### Table of maximum atomic spin moment, gap between filled and empty levels and distance to the site's neighbours for fluorine-doped crystals

For 10 fluorine-doped crystals I calculated the maximum atomic spin moment, gap between filled and empty levels and distance to the site's neighbours with PBE, using the unnamed code. The results are in the table below.

```json
[
  {"crystal": "Na2LiRh3O6", "crystal structure": "C2/m", "defect": "F-doped, cell of 36 atoms", "max. spin moment of an atom (μB)": 0.37, "gap between filled and empty levels (eV)": 0.26, "mean distance to neighbours (Å)": 2.31},
  {"crystal": "LaYGeO5", "crystal structure": "Pc", "defect": "F-doped, cell of 32 atoms", "max. spin moment of an atom (μB)": 0.14, "gap between filled and empty levels (eV)": 0.60, "mean distance to neighbours (Å)": 2.23},
  {"crystal": "LiCrO2", "crystal structure": "C2/m", "defect": "F-doped, cell of 32 atoms", "max. spin moment of an atom (μB)": 2.51, "gap between filled and empty levels (eV)": 0.45, "mean distance to neighbours (Å)": 2.17},
  {"crystal": "Li2PdO2", "crystal structure": "Immm", "defect": "F-doped, cell of 45 atoms", "max. spin moment of an atom (μB)": 0.25, "gap between filled and empty levels (eV)": 0.21, "mean distance to neighbours (Å)": 2.10},
  {"crystal": "Sr2VGaO6", "crystal structure": "Fm-3m", "defect": "F-doped, cell of 40 atoms", "max. spin moment of an atom (μB)": 0.24, "gap between filled and empty levels (eV)": 0.00, "mean distance to neighbours (Å)": 2.09},
  {"crystal": "MnAlO3", "crystal structure": "P-1", "defect": "F-doped, cell of 30 atoms", "max. spin moment of an atom (μB)": 3.79, "gap between filled and empty levels (eV)": 0.46, "mean distance to neighbours (Å)": 2.01},
  {"crystal": "Li2GeO3", "crystal structure": "Cmc2_1", "defect": "F-doped, cell of 36 atoms", "max. spin moment of an atom (μB)": 0.13, "gap between filled and empty levels (eV)": 0.38, "mean distance to neighbours (Å)": 2.00},
  {"crystal": "ZrHfSi2O8", "crystal structure": "I-4", "defect": "F-doped, cell of 24 atoms", "max. spin moment of an atom (μB)": 0.29, "gap between filled and empty levels (eV)": 0.02, "mean distance to neighbours (Å)": 1.72},
  {"crystal": "Al2P3H3O9", "crystal structure": "P6_3/m", "defect": "F-doped, cell of 34 atoms", "max. spin moment of an atom (μB)": 0.11, "gap between filled and empty levels (eV)": 1.42, "mean distance to neighbours (Å)": 1.72},
  {"crystal": "SnP2O7", "crystal structure": "P-1", "defect": "F-doped, cell of 40 atoms", "max. spin moment of an atom (μB)": 0.15, "gap between filled and empty levels (eV)": 0.23, "mean distance to neighbours (Å)": 1.56}
]
```

In this set, maximum atomic spin moment and gap between filled and empty levels do not seem to be related in any clear way. Gap between filled and empty levels ranges from 0.00 eV for F-doped Sr2VGaO6 up to 1.42 eV for F-doped Al2P3H3O9.